The following elastic constant C33, Debye temperature and volume per atom of 13 crystals of space group P3m1 that contain selenium come from calculations I ran in UPET 0.3.1 with PET-OMat-S+D3(BJ).

```
crystal      C33 (GPa)  elastic Debye temperature (K)  volume per atom (Å³)
Cd2HgSe3          75.8                         160.18                28.974
ZnBeTeSe         136.9                         290.47                22.189
BeCd2Te2Se       100.1                         183.92                28.077
ZnCd2Te2Se        78.7                         174.69                30.416
HgCdSe2           80.3                         153.34                29.152
ZnCdHgSe3         92.1                         180.96                26.887
Zn3CdTe2Se2       99.4                         199.56                26.907
MgCd2Te2Se        66.9                         166.05                31.931
Zn2TeSe          107.8                         226.73                25.461
Hg3Te2Se          67.4                         131.61                33.287
Hg2SeS            83.4                         153.65                27.696
Zn4Te3Se         101.7                         220.00                26.826
Mg4Te3Se          59.1                         181.89                31.108
```

At the top end of Debye temperature is ZnBeTeSe with 290.47 K. At the bottom end is Hg3Te2Se with 131.61 K. Crystals with a larger volume per atom mostly have a lower Debye temperature. Mg4Te3Se goes against this. Its volume per atom is larger than that of Hg2SeS (31.108 Å³ against 27.696 Å³), yet its Debye temperature is higher (181.89 K against 153.65 K). Mean Debye temperature: 215.40 K for the 6 crystals that contain zinc, 161.52 K for the rest.